# Calculated maximum atomic spin moment, lattice parameter a, Poisson's ratio and shear modulus for crystals of space group Im-3m

We calculate the maximum atomic spin moment, lattice parameter a, Poisson's ratio and shear modulus of 6 crystals of space group Im-3m with PBEsol, using the unnamed plane-wave code, and collect the results below.

| crystal | max. spin moment of an atom (μB) | a (Å) | Poisson's ratio | shear modulus (GPa) |
|---|---|---|---|---|
| Hf3VCo4 | 1.513 | 6.13 | 0.33 | 68.17 |
| MnAl3Ni4 | 3.082 | 5.72 | 0.32 | 71.75 |
| MnNi4Ge3 | 3.337 | 5.77 | 0.40 | 36.42 |
| Al4CoNi3 | 0.584 | 5.71 | 0.31 | 74.06 |
| Al4Co3Ni | 0.247 | 5.67 | 0.30 | 86.44 |
| HfV3Co4 | 1.091 | 5.86 | 0.36 | 65.07 |

Al4Co3Ni has the highest shear modulus in the table, at 86.44 GPa, and MnNi4Ge3 the lowest, at 36.42 GPa. The ranking by shear modulus reverses the ranking by Poisson's ratio crystal for crystal. Crystals that contain aluminium, 3 in all, average 77.42 GPa in shear modulus, against 56.55 GPa for the remainder.